I ran rev-vdW-DF2 calculations in VASP for 7 crystals that contain titanium, and the table collects their formation energy and volume per atom.

<table>
<tr><th>crystal</th><th>structure</th><th>formation energy (eV/atom)</th><th>volume per atom (Å³)</th></tr>
<tr><td>TiZnO3</td><td>R3c</td><td>-2.57</td><td>10.4</td></tr>
<tr><td>Ti2AlFeO6</td><td>Pmm2</td><td>-2.34</td><td>11.2</td></tr>
<tr><td>Zr2HfTiS8</td><td>P3m1</td><td>-1.64</td><td>21.4</td></tr>
<tr><td>TiMoSe4</td><td>P-6m2</td><td>-0.84</td><td>21.1</td></tr>
<tr><td>TiSn4Se8S2</td><td>P3m1</td><td>-0.52</td><td>24.8</td></tr>
<tr><td>TiNb2PdSi4</td><td>Pm</td><td>-0.46</td><td>15.2</td></tr>
<tr><td>TiMoTe4</td><td>Pmn2_1</td><td>-0.40</td><td>25.5</td></tr>
</table>

- Of all entries, TiMoTe4 has the highest formation energy, at -0.40 eV/atom, and TiZnO3 has the lowest, at -2.57 eV/atom.
- As a rule, the larger the volume per atom, the higher the formation energy, although the trend is not strict.
- Zr2HfTiS8 does not fit the trend. Compared with TiNb2PdSi4, its volume per atom is larger (21.4 Å³ against 15.2 Å³), while its formation energy is lower (-1.64 eV/atom against -0.46 eV/atom).